For 11 crystals of three elements I give here the effective hole mass and volume per atom. The values come from my own calculations with GFN1-xTB, run in tblite 0.8.0.

```
crystal   structure  hole mass (mₑ)  volume per atom (Å³)
Cu6BrCl5       P31m             2.6                21.444
Si7PbC8        P3m1             1.6                11.948
Si3SnC4          Cm             1.3                11.728
Si7SnC8         R3m             1.2                11.508
TiGe3C4        P3m1             0.9                12.195
Ag2IBr         C2/m             0.5                27.059
B4P3N        P6_3mc             0.4                10.297
Si16Ge3C         P1             0.3                20.906
B2PN            R3m             0.3                 8.973
B5As2P3         R3m             0.2                12.402
B4SbP3        P-43m             0.2                13.063
```

Between volume per atom and effective hole mass there is no evident link in these data. The 4 crystals that contain boron have a mean volume per atom of 11.184 Å³. The others average 16.684 Å³. No crystal here exceeds the volume per atom of Ag2IBr, which is 27.059 Å³, and none falls below that of B2PN, which is 8.973 Å³.